### Lattice parameter a and density of states near the Fermi level in a set of crystals of the CsCl type

For 12 crystals of the CsCl type, I computed the lattice parameter a and density of states near the Fermi level with GPAW 26.7.0 at the r2SCAN+D3(BJ) level, and the results are collected in the following table.

| crystal | a (Å) | DOS within 0.2 eV of the Fermi level (states/eV per atom) |
|---|---|---|
| HgCl | 3.580 | 0.92 |
| SrMg | 4.168 | 0.87 |
| SrCd | 4.003 | 0.67 |
| SrHg | 3.950 | 0.61 |
| LiMg | 3.400 | 0.38 |
| InAg | 3.432 | 0.37 |
| GaAg | 3.233 | 0.35 |
| LiHg | 3.276 | 0.28 |
| LiIn | 3.336 | 0.27 |
| PbS | 3.608 | 0.25 |
| CdAg | 3.317 | 0.24 |
| LiAu | 3.076 | 0.22 |

- Of the crystals in the table, HgCl has the highest density of states near the Fermi level (0.92 states/eV per atom) and LiAu the lowest (0.22 states/eV per atom).
- Where one crystal has a larger lattice parameter a than another, its density of states near the Fermi level is in most cases higher too.
- PbS does not fit this tendency: its lattice parameter a is larger than that of LiMg (3.608 Å against 3.400 Å), yet its density of states near the Fermi level is lower (0.25 states/eV per atom against 0.38 states/eV per atom).